**Results for crystals that contain germanium: mean nearest-neighbour distance and formation energy**

r2SCAN calculations in the unnamed code give the mean nearest-neighbour distance and formation energy shown below for 6 crystals that contain germanium. The column of mean atomic mass needs no calculation, since the formula fixes it. Whether every one of these crystals can be made is not shown by such calculations. Some exist only on paper.

```
crystal                mean nearest-neighbour distance (Å)  formation energy (eV/atom)  mean atomic mass (u)
TiGeO4 (I-4m2)                                        1.89                     -2.5184                 30.75
Hf3SiGe2Sn2O16 (Pmm2)                                 1.92                     -2.5723                 50.09
Co2Ni2Si7Ge (Fmm2)                                    2.30                     -0.3693                 42.04
Co2Ni2SiGe3 (Pm)                                      2.30                     -0.2430                 60.15
Co4Si3Ge (R3)                                         2.31                     -0.3585                 49.08
VW2Si4Ge2 (Cm)                                        2.57                     -0.1899                 75.14
```

With 2.57 Å, VW2Si4Ge2 tops the table in mean nearest-neighbour distance. At the bottom is TiGeO4, with 1.89 Å. A larger mean nearest-neighbour distance mostly goes with a higher formation energy. This does not hold for Hf3SiGe2Sn2O16 and TiGeO4. Although Hf3SiGe2Sn2O16 has the larger mean nearest-neighbour distance (1.92 Å against 1.89 Å), its formation energy of -2.5723 eV/atom is lower than the -2.5184 eV/atom of TiGeO4.